## Calculated mean nearest-neighbour distance and formation energy for crystals of space group Cm

This table holds the mean nearest-neighbour distance and formation energy of 12 crystals of space group Cm. The numbers come from PET-MAD-S 1.6+D3(BJ) calculations run in UPET 0.3.1.

| crystal | mean nearest-neighbour distance (Å) | formation energy (eV/atom) |
|---|---|---|
| AsP5 | 2.2420 | 0.04 |
| AlGaIn2Sb4 | 2.6895 | -0.20 |
| AlGa2B3P6 | 2.0658 | -0.27 |
| Ga4SbAs2P | 2.4185 | -0.37 |
| Ga2InAs3 | 2.4714 | -0.38 |
| Ga2InN3 | 1.9689 | -0.48 |
| Al4In3As2P5 | 2.4184 | -0.53 |
| Al2InBN4 | 1.7703 | -0.65 |
| AlGa2In3Se3S3 | 2.4795 | -0.73 |
| Ga3Se2S | 2.4024 | -0.73 |
| Sc3AlIn2N6 | 2.1719 | -1.35 |
| Mg3CdSe2S2 | 2.4799 | -1.39 |

Plot formation energy against mean nearest-neighbour distance for these crystals. The points show no clear pattern. AlGaIn2Sb4 has the largest mean nearest-neighbour distance in the table, with 2.6895 Å. Al2InBN4 has the smallest mean nearest-neighbour distance, with 1.7703 Å.